**Crystals that contain oxygen and their net spin moments per atom**

For this table we took 13 crystals that contain oxygen and ran PBE+U calculations in VASP 6.6.1 to get their net spin moments per atom. All the crystal structures had been relaxed beforehand with PBEsol, and those were the structures the calculations used. The mean atomic mass in the table was not a calculated result. It followed directly from the formula.

```
crystal       structure  mean atomic mass (u)  net moment per atom (μB)
Cr2O3              R-3c                    30                      0.00
TlCu2Se2O10        C2/m                    43                      0.07
HfTi2NbO8          Cmm2                    41                      0.09
TiNbVWO8           Pmmm                    42                      0.23
TiZn2Ni2SiO8       Imm2                    32                      0.29
VAlO3               R32                    25                      0.40
LiMnRhO4           Imma                    33                      0.43
MgV2O4           spinel                    27                      0.57
YCrO3              Pnma                    38                      0.60
BaMnO3         P6_3/mmc                    48                      0.60
Ca2Mn3O8           C2/m                    29                      0.69
ZnCoO2             P3m1                    39                      0.75
Gd2O3              Ia-3                    72                      2.80
```

Knowing the mean atomic mass of a crystal in this set told us little about its net spin moment per atom.